This page collects calculated change in volume per atom and maximum gap near the Fermi level for 12 point defects in crystals that contain phosphorus. The calculations used PBEsol in VASP 6.6.1.

| crystal | crystal structure | defect | change in volume (%) | max. gap near the Fermi level (eV) |
|---|---|---|---|---|
| Li2FeP2S6 | P312 | 16.7% Te | 8.358 | 0.3 |
| MoPO5 | P4/n | 5% N | 1.336 | 1.8 |
| Al3Sb2P | I-4m2 | Ge-doped, cell of 30 atoms | 0.913 | 0.8 |
| Ga3As2P | Pmm2 | S-doped, cell of 24 atoms | 0.612 | 0.5 |
| LuPO4 | I4_1/amd | Y-doped, cell of 36 atoms | 0.571 | 5.9 |
| AlGa7As5P3 | Pm | 7.14% Si | 0.276 | 0.7 |
| AlGa3P4 | P-4m2 | 16.7% Zn | -0.504 | 1.3 |
| Al3Ga2P5 | R3m | 16.7% Si | -0.735 | 1.2 |
| Al5Sb2P3 | I-4m2 | 20% Zn | -1.291 | 0.2 |
| CdP2 | I4_122 | Al-doped, cell of 24 atoms | -1.365 | 0.5 |
| AlInP2 | Cm | 16.7% Zn | -2.192 | 1.4 |
| Al5GaAs2P4 | Cm | 12.5% C | -4.461 | 1.3 |

In these crystals, change in volume per atom and maximum gap near the Fermi level do not appear to be related in any clear way. 7 crystals in the table contain aluminium. Their mean change in volume per atom is -1.142 %, compared with 1.902 % for the remaining ones. Of all entries, Li2FeP2S6 with 16.7% Te has the largest change in volume per atom, 8.358 %. Al5GaAs2P4 with 12.5% C has the smallest one, -4.461 %.